Crystals of space group Pm: effective hole mass and effective electron mass

The following table gives effective hole mass and effective electron mass for 10 crystals of space group Pm. The values were obtained from r2SCAN calculations performed with the unnamed plane-wave code. The structures used here are those obtained from an earlier relaxation with PBEsol. The mean atomic mass requires no calculation beyond the formula and is given for reference.

| crystal | hole mass (mₑ) | mean atomic mass (u) | electron mass (mₑ) |
|---|---|---|---|
| Zn2CdHgTe2Se2 | 0.165 | 107.1 | 0.1 |
| Ca4ZrHf3S12 | 0.649 | 58.6 | 0.5 |
| Al4Ga4As5P3 | 0.276 | 53.4 | 0.2 |
| Ca4Zr3HfS12 | 0.677 | 49.9 | 0.5 |
| BaCaZr2O6 | 1.658 | 45.6 | 0.6 |
| Li4Cd2GeSnS8 | 0.816 | 43.8 | 0.3 |
| MgZn2CdO4 | 0.704 | 41.4 | 0.2 |
| BaCaTi2O6 | 1.239 | 36.9 | 0.7 |
| Mg3CdO4 | 1.379 | 31.2 | 0.3 |
| ZrSi3Ge2N8 | 1.394 | 30.9 | 0.6 |

In terms of effective electron mass, BaCaTi2O6 (0.7 mₑ) and Zn2CdHgTe2Se2 (0.1 mₑ) mark the two ends of the range. Effective hole mass and effective electron mass broadly go together in this set, with a larger effective hole mass usually matched by a larger effective electron mass. The tendency does not hold for Li4Cd2GeSnS8 and Ca4ZrHf3S12. Although Li4Cd2GeSnS8 has a larger effective hole mass (0.816 mₑ, against 0.649 mₑ for Ca4ZrHf3S12), its effective electron mass of 0.3 mₑ is smaller than the 0.5 mₑ of Ca4ZrHf3S12.